Screening of tin-doped crystals by substitution energy and change in volume per atom

Here are 8 tin-doped crystals with their substitution energy and change in volume per atom. Every value was computed with PBEsol, and the runs were done in VASP.

<table>
<tr><th>crystal</th><th>crystal structure</th><th>defect</th><th>substitution energy (eV)</th><th>change in volume (%)</th></tr>
<tr><td>GaAlN2</td><td>Pmc2_1</td><td>Sn-doped, cell of 32 atoms</td><td>3.3</td><td>2.92</td></tr>
<tr><td>Ga3InCu4O8</td><td>P2/m</td><td>Sn-doped, cell of 32 atoms</td><td>1.8</td><td>3.91</td></tr>
<tr><td>AlB2Sb2As</td><td>P3m1</td><td>Sn-doped, cell of 24 atoms</td><td>0.4</td><td>-0.27</td></tr>
<tr><td>ThTc2Si2</td><td>I4/mmm</td><td>Sn-doped, +1.6% biaxial strain in the (001) plane, cell of 25 atoms</td><td>1.7</td><td>2.03</td></tr>
<tr><td>Al2GaInN4</td><td>Pm</td><td>Sn-doped, cell of 32 atoms</td><td>2.4</td><td>2.71</td></tr>
<tr><td>TaAl5CuMo</td><td>P4/mmm</td><td>Sn-doped, cell of 32 atoms</td><td>0.4</td><td>1.17</td></tr>
<tr><td>Mo3Sb7</td><td>Im-3m</td><td>Sn-doped, cell of 40 atoms</td><td>0.5</td><td>0.07</td></tr>
<tr><td>TiH2</td><td>fluorite</td><td>Sn-doped, cell of 48 atoms</td><td>4.7</td><td>2.78</td></tr>
</table>

The substitution energy and the change in volume per atom follow each other fairly well. A higher substitution energy usually means a larger change in volume per atom. An exception to this trend shows up with Sn-doped TiH2 and Sn-doped Ga3InCu4O8. Although Sn-doped TiH2 has the higher substitution energy of the two (4.7 eV against 1.8 eV), its change in volume per atom is smaller, at 2.78 % against 3.91 %.

We consider neutral defects only, with energies given for atoms exchanged with the pure elements.